For 13 crystals of space group P3m1, elastic constant C13, elastic constant C44, Young's modulus and mean nearest-neighbour distance were calculated with SevenNet-0 in SevenNet. The table sums up what came out.

| crystal | C13 (GPa) | C44 (GPa) | Young's modulus (GPa) | mean nearest-neighbour distance (Å) |
|---|---|---|---|---|
| AlInB2N4 | 101.7 | 60 | 106 | 1.688 |
| NiCuRu | 100.2 | 55 | 131 | 2.510 |
| NiCu3PtIr | 118.5 | 45 | 142 | 2.575 |
| HfSi5C6 | 113.8 | 45 | 212 | 1.907 |
| MgZnSeS | 36.4 | 19 | 56 | 2.424 |
| Zn2CdHgS4 | 37.7 | 17 | 53 | 2.415 |
| InAuPdSn | 66.0 | 17 | 33 | 2.770 |
| LiGa2AgO4 | 59.7 | 16 | 64 | 1.910 |
| ZnHg2S3 | 35.7 | 13 | 41 | 2.473 |
| Zn2Cd2TeSe3 | 31.3 | 12 | 39 | 2.580 |
| Mg2Cd2TeSe3 | 30.1 | 12 | 36 | 2.648 |
| Hg3TeS2 | 31.8 | 7 | 25 | 2.630 |
| EuSnAsN | 57.5 | 5 | 15 | 2.418 |

NiCu3PtIr comes out on top for elastic constant C13 with 118.5 GPa, while Mg2Cd2TeSe3 sits at the bottom with 30.1 GPa. In most cases a higher elastic constant C13 goes along with a higher elastic constant C44. Compare LiGa2AgO4 with MgZnSeS: LiGa2AgO4 has the higher elastic constant C13, 59.7 GPa against 36.4 GPa, and still its elastic constant C44 is lower, 16 GPa against 19 GPa. If we split the table, the 3 crystals that contain tellurium come to 31.1 GPa on average for elastic constant C13, and the remaining ones to 72.7 GPa.